Using the unnamed code with LDA, I calculated the distance to the site's neighbours and substitution energy of 9 gold-doped crystals, and these are the values.

```
crystal    crystal structure                                                               defect  mean distance to neighbours (Å)  substitution energy (eV)
MgSiO3                   R-3                                           Au-doped, cell of 70 atoms                             2.23                     8.677
Ni                       fcc                                           Au-doped, cell of 27 atoms                             2.50                     0.687
Al2CoCu                 Cmmm                                           Au-doped, cell of 36 atoms                             2.51                     0.121
CoNiCu2                 P4mm  Au-doped, −3.6% biaxial strain in the (001) plane, cell of 36 atoms                             2.52                     0.539
HfMnO3                   R3c                                           Au-doped, cell of 40 atoms                             2.56                     2.587
Al6CuIrMo               I4mm                                           Au-doped, cell of 36 atoms                             2.58                    −0.805
AlCu                    C2/m                                           Au-doped, cell of 30 atoms                             2.63                    −0.100
LiAg7                  Fm-3m                                           Au-doped, cell of 32 atoms                             2.82                    −0.187
Ti2Ag                 I4/mmm                                           Au-doped, cell of 27 atoms                             2.85                    −0.894
```

At the top of the range in substitution energy is Au-doped MgSiO3 with 8.677 eV, at the bottom Au-doped Ti2Ag with −0.894 eV. In general, where the distance to the site's neighbours is larger, the substitution energy tends to be lower. This does not hold for Au-doped HfMnO3 and Au-doped Al2CoCu. With 2.56 Å against 2.51 Å, Au-doped HfMnO3 has the larger distance to the site's neighbours, yet its substitution energy is higher: 2.587 eV against 0.121 eV. Defect energies here are for neutral defects, with atoms exchanged with the pure elements.